### Outward shift of the neighbours, defect formation energy and maximum shift of a host atom of point defects in crystals that contain niobium

The outward shift of the neighbours, defect formation energy and maximum shift of a host atom were calculated for 8 point defects in crystals that contain niobium. The method is PBEsol. The program is the unnamed code.

| crystal | crystal structure | defect | mean outward shift of neighbours (Å) | defect formation energy (eV) | max. shift of a host atom (Å) |
|---|---|---|---|---|---|
| NbAsP | C2/m | P-on-As antisite, cell of 36 atoms | -0.011 | -0.27 | 0.048 |
| TiNbAl2Ru4 | R-3m | Ti-on-Nb antisite, cell of 32 atoms | -0.009 | -0.34 | 0.019 |
| Nb3Ga | Pm-3n | Ga vacancy, cell of 31 atoms | 0.000 | 3.18 | 0.014 |
| TaNbVC3 | C2/m | Nb-on-Ta antisite, cell of 24 atoms | 0.009 | 0.10 | 0.072 |
| KNbO3 | P4mm | K vacancy, cell of 29 atoms | 0.028 | 4.55 | 0.043 |
| HfTi2NbN4 | C2/m | Hf-on-Ti antisite, cell of 32 atoms | 0.038 | 0.14 | 0.078 |
| Sr3NbAl2O9 | P-3m1 | Nb-on-Al antisite, cell of 45 atoms | 0.045 | -3.34 | 0.132 |
| TiNbCN | C2/m | N vacancy (next to 2 Nb and 4 Ti), cell of 31 atoms | 0.076 | 2.20 | 0.092 |

The outward shift of the neighbours is largest for the N vacancy in TiNbCN (0.076 Å) and smallest for the P-on-As antisite in NbAsP (-0.011 Å). The maximum shift of a host atom and the outward shift of the neighbours tend to rise together. A larger maximum shift of a host atom mostly goes with a larger outward shift of the neighbours. The P-on-As antisite in NbAsP is an exception. Its maximum shift of a host atom is larger than that of the Ga vacancy in Nb3Ga (0.048 Å against 0.014 Å). But its outward shift of the neighbours is smaller: -0.011 Å against 0.000 Å.